In this example, the unnamed code and HISS were used to calculate the band gaps for 13 crystals that contain selenium, and the results are collected in the table below. One detail to keep in mind is that the crystal structures were relaxed with r2SCAN+D3(BJ) before these calculations were made. Only the mean atomic mass is not calculated here. It is simply derived from the formula of each crystal.

| crystal | mean atomic mass (u) | band gap (eV) |
|---|---|---|
| H3SeC4 (P2_1/c) | 16.25 | 3.3 |
| SeC2S2N2 (Pnma) | 27.88 | 3.7 |
| Ga4SeS3 (Cm) | 56.76 | 2.5 |
| Ga2SeS (Cm) | 62.62 | 2.4 |
| Ga4Se3S (Cm) | 68.48 | 2.2 |
| NiSe2 (P6_3mc) | 72.21 | 0.0 |
| GaSe (R3m) | 74.35 | 2.2 |
| Cu2Bi2SeSO2 (P4mm) | 86.01 | 1.7 |
| TaSe5 (Cmcm) | 95.97 | 0.0 |
| TaSe2 (R3m) | 112.96 | 0.0 |
| WSe2 (P6_3/mmc) | 113.93 | 1.6 |
| WSe2 (P6_3mc) | 113.93 | 1.6 |
| WSe2 (R3m) | 113.93 | 1.6 |

Look at TaSe2 next to WSe2 (P6_3mc). Both have about the same mean atomic mass (112.96 u against 113.93 u), but the band gap is 0.0 eV for TaSe2 and 1.6 eV for WSe2 (P6_3mc). Next, compare mean atomic mass and band gap. In this table, a higher mean atomic mass usually goes along with a smaller band gap. Looking closely, WSe2 (P6_3/mmc) and NiSe2 do not fit the pattern. The mean atomic mass is 113.93 u for WSe2 (P6_3/mmc) and 72.21 u for NiSe2, while the band gap is 1.6 eV for WSe2 (P6_3/mmc) and 0.0 eV for NiSe2, so the band gap of WSe2 (P6_3/mmc) is larger. On average, the band gap is 2.5 eV for the 5 crystals that contain sulfur and 1.3 eV for the remaining ones.